The values below are calculated, not measured. They give the density of states near the Fermi level and mean nearest-neighbour distance of 7 films with (111) faces that contain ruthenium, from PBEsol runs in GPAW.

```
crystal      crystal structure                     film  DOS within 0.2 eV of the Fermi level (states/eV per atom)  mean nearest-neighbour distance (Å)
Pd2Ru(111)                   –  13 Å, Ru at the surface                                                      1.649                               2.6715
Rh2Ru3(111)                  –  11 Å, Rh at the surface                                                      1.317                               2.6355
TaRu3(111)          Cu3Au type                    8.9 Å                                                      1.036                               2.6224
Cu2Ru3(111)                  –  11 Å, Cu at the surface                                                      0.912                               2.6222
Co2Ru3(111)                  –  11 Å, Co at the surface                                                      1.178                               2.5420
Ru(111)                    fcc                    4.4 Å                                                      1.400                               2.5039
CoRu(111)                    –   8 Å, Ru at the surface                                                      1.543                               2.4492
```

The density of states near the Fermi level ranges from 0.912 states/eV per atom for Cu2Ru3(111) to 1.649 states/eV per atom for Pd2Ru(111). No clear pattern connects the mean nearest-neighbour distance with the density of states near the Fermi level in this table.